## Calculated minimum direct gaps of crystals that contain lithium

Listed below are 8 crystals that contain lithium together with their minimum direct gaps, as calculated with PBEsol+U in VASP 6.6.1. The geometries used here come from an earlier relaxation with PBE. The mean atomic mass is not a result of the calculations. It follows directly from the chemical formula.

\begin{tabular}{lrrr}
\hline
crystal & structure & minimum direct gap (eV) & mean atomic mass (u) \\
\hline
LiInF2 & P4/mmm & 0.69 & 40 \\
LiMn2InTe4 & I-42m & 1.73 & 93 \\
LiCuF2 & P4/mmm & 1.86 & 27 \\
LiAgF2 & P4/mmm & 1.87 & 38 \\
CsLiAuCl3 & Ama2 & 2.50 & 74 \\
LiGaO2 & Pna2\_1 & 3.10 & 27 \\
Li2O & Pn-3m & 3.11 & 10 \\
KLiF2 & P4/mmm & 5.54 & 21 \\
\hline
\end{tabular}

As a rule, crystals with a higher mean atomic mass tend to have a smaller minimum direct gap, though the tendency is not strict. Compare CsLiAuCl3 with LiCuF2. Although CsLiAuCl3 has the higher mean atomic mass (74 u versus 27 u), its minimum direct gap of 2.50 eV is larger than that of LiCuF2, which is 1.86 eV. Of the crystals in the table, KLiF2 has the largest minimum direct gap, at 5.54 eV, and LiInF2 the smallest, at 0.69 eV.